### Point defects in crystals that contain niobium: calculated maximum atomic spin moment and gap between filled and empty levels

The table lists the maximum atomic spin moment and gap between filled and empty levels of 6 point defects in crystals that contain niobium, as calculated with r2SCAN+rVV10 in VASP 6.6.1. The crystal structures had been relaxed with r2SCAN before these calculations were made.

\begin{tabular}{lrrrr}
\hline
crystal & crystal structure & defect & max. spin moment of an atom (μB) & gap between filled and empty levels (eV) \\
\hline
Ta2NbVO10 & Pm & 10\% N & 0.54 & 0.000 \\
LiNbO3 & R3c & Zn-doped, cell of 40 atoms & 0.71 & 0.685 \\
YNbO4 & C2/c & 12.5\% N & 0.54 & 1.123 \\
Nb2O5 & Pbam & F interstitial, cell of 29 atoms & 0.73 & 1.756 \\
K3NbO8 & I-42m & K vacancy (12-fold site), cell of 23 atoms & 0.11 & 0.000 \\
Nb4Ag2O11 & R3c & N-doped, cell of 34 atoms & 0.33 & 0.594 \\
\hline
\end{tabular}

Where the maximum atomic spin moment is larger, the gap between filled and empty levels is mostly larger too. This tendency is not followed by Ta2NbVO10 with 10% N and N-doped Nb4Ag2O11. Although Ta2NbVO10 with 10% N has the larger maximum atomic spin moment (0.54 μB, compared with 0.33 μB for N-doped Nb4Ag2O11), its gap between filled and empty levels of 0.000 eV is smaller than the 0.594 eV of N-doped Nb4Ag2O11.